### Elastic constant C12, minimum optical phonon frequency and elastic constant C13 of crystals that contain indium

Each row of the table belongs to one of 11 crystals that contain indium and shows its elastic constant C12, minimum optical phonon frequency and elastic constant C13, as UPET calculates them with PET-OMAD-S.

```
crystal     structure  C12 (GPa)  min. optical phonon at Γ (cm⁻¹)  C13 (GPa)
YIn2BN4        I4/mmm       54.6                          -504.69      139.1
InB2Sb3          P3m1       34.4                            35.42       41.1
Ga2InSb2As      I-4m2       23.4                            38.49       39.2
GaInSe2          R-3m       37.4                            84.93       38.5
InBSbAs           R3m       39.4                            54.39       37.7
InB3P4            R3m       69.8                            21.35       32.5
Al4InSb5          R3m       31.2                            30.14       25.9
ZnIn2Se4          I-4       27.4                            64.83       25.3
RbInSe2          R-3m       30.9                            63.95       24.3
Cs2InAgI6      P4/mmm       10.8                           -28.47       10.9
InWO2            R-3m      127.0                           -42.40      -23.1
```

- The elastic constant C13 ranges from -23.1 GPa for InWO2 to 139.1 GPa for YIn2BN4.
- In this table, the elastic constant C12 and the elastic constant C13 show no clear relation.
- The 4 crystals that contain boron have a mean elastic constant C13 of 62.6 GPa, the others a mean of 20.1 GPa.

We write imaginary phonon frequencies as negative values in the table. When one appears, the structure is not stable in the form shown. Some of these crystals exist only on paper, and calculations like these cannot show whether all of them can be made.